**Crystals of three elements and their calculated maximum lasting d-shell moment and maximum instantaneous d-shell moment**

For 11 crystals of three elements, the maximum lasting d-shell moment and maximum instantaneous d-shell moment were obtained from PBEsol+DMFT calculations carried out in w2dynamics, and the results are compiled below. The geometries used here were obtained from an earlier relaxation with r2SCAN. The DMFT results are for the paramagnetic state at 600 K. Unlike the other quantities, the mean atomic mass is fixed by the chemical formula and requires no calculation.

```
crystal,mean atomic mass (u),max. lasting moment of a d shell (μB),max. instantaneous moment of a d shell (μB)
TiGaAu (half-Heusler),104.85,0.052,1.627
TiFe2Si (Heusler),46.91,0.000,1.598
CuAsN2 (P1),41.62,0.028,0.437
Hf5NbC3 (P31m),113.49,0.115,1.696
SrNiO2 (Cmcm),44.58,1.883,1.919
TaNbGe (I4/mmm),115.50,0.104,1.742
ZrTi3N4 (I4/mmm),36.36,0.108,1.442
La2NiO4 (I4/mmm),57.22,1.826,1.880
AlCuMo (Imma),62.16,0.101,1.787
Fe2IrSn (F-43m),105.66,2.668,2.839
Cu3SbS4 (Amm2),55.08,0.012,0.370
```

Among the crystals listed, Fe2IrSn exhibits the largest maximum lasting d-shell moment, at 2.668 μB, while TiFe2Si exhibits the smallest, at 0.000 μB. A broad positive correlation between maximum lasting d-shell moment and maximum instantaneous d-shell moment is observed, with a larger maximum lasting d-shell moment mostly going together with a larger maximum instantaneous d-shell moment.

This tendency is not followed by CuAsN2 and TiFe2Si. Although the maximum lasting d-shell moment of CuAsN2 is larger (0.028 μB against 0.000 μB), its maximum instantaneous d-shell moment of 0.437 μB is smaller than the 1.598 μB of TiFe2Si. A further exception was found for Hf5NbC3 and AlCuMo. The larger maximum lasting d-shell moment was obtained for Hf5NbC3 (0.115 μB against 0.101 μB), yet its maximum instantaneous d-shell moment (1.696 μB) is smaller than that of AlCuMo (1.787 μB).